# Calculated distance to the site's neighbours and change in volume per atom of point defects in crystals that contain phosphorus

This table covers 15 point defects in crystals that contain phosphorus. For each, it gives the distance to the site's neighbours and change in volume per atom. We calculated them with PBEsol in GPAW.

\begin{tabular}{lrrrr}
\hline
crystal & crystal structure & defect & mean distance to neighbours (Å) & change in volume (\%) \\
\hline
Al2PN & P3m1 & Se-doped, cell of 36 atoms & 2.409 & 1.25 \\
NbP & I4\_1md & 25\% Se & 2.568 & 2.46 \\
BP & zinc blende & S-doped, cell of 54 atoms & 1.975 & -0.16 \\
In4As3P & Amm2 & 16.7\% Sn & 2.718 & 2.72 \\
Zn2PBr & P3m1 & Si-doped, cell of 36 atoms & 2.333 & 0.65 \\
Al2InP3 & P3m1 & Si-doped, cell of 24 atoms & 2.327 & -1.00 \\
YCuAsP & P4/nmm & 25\% Pb & 2.924 & 3.78 \\
In5AsP4 & R3m & S-doped, cell of 40 atoms & 2.636 & 0.84 \\
MoP & WC type & K-doped, cell of 36 atoms & 2.601 & 2.66 \\
NbP2 & C2/m & V-doped, cell of 36 atoms & 2.507 & -1.13 \\
In3As2P & I-4m2 & 16.7\% Pb, −1.5\% biaxial strain in the (001) plane & 2.751 & 3.02 \\
TaP & I4\_1md & 25\% Nb & 2.519 & 0.00 \\
TaWMoP3 & Cm & 11.1\% C & 2.337 & -2.99 \\
TaNbP2 & Pc & 6.25\% Si & 2.556 & 0.31 \\
Al2InAsP2 & P3m1 & 12.5\% Se & 2.624 & 1.23 \\
\hline
\end{tabular}

In this table, the distance to the site's neighbours of YCuAsP with 25% Pb is the largest, at 2.924 Å. That of S-doped BP is the smallest, at 1.975 Å. In most cases, a larger change in volume per atom comes with a larger distance to the site's neighbours. Se-doped Al2PN and TaNbP2 with 6.25% Si break the pattern. The change in volume per atom is 1.25 % for Se-doped Al2PN and 0.31 % for TaNbP2 with 6.25% Si. The distance to the site's neighbours is 2.409 Å for Se-doped Al2PN and 2.556 Å for TaNbP2 with 6.25% Si, so that of Se-doped Al2PN is smaller. A mean distance to the site's neighbours of 2.731 Å holds for the 5 crystals that contain arsenic. The other crystals have a mean distance to the site's neighbours of 2.413 Å.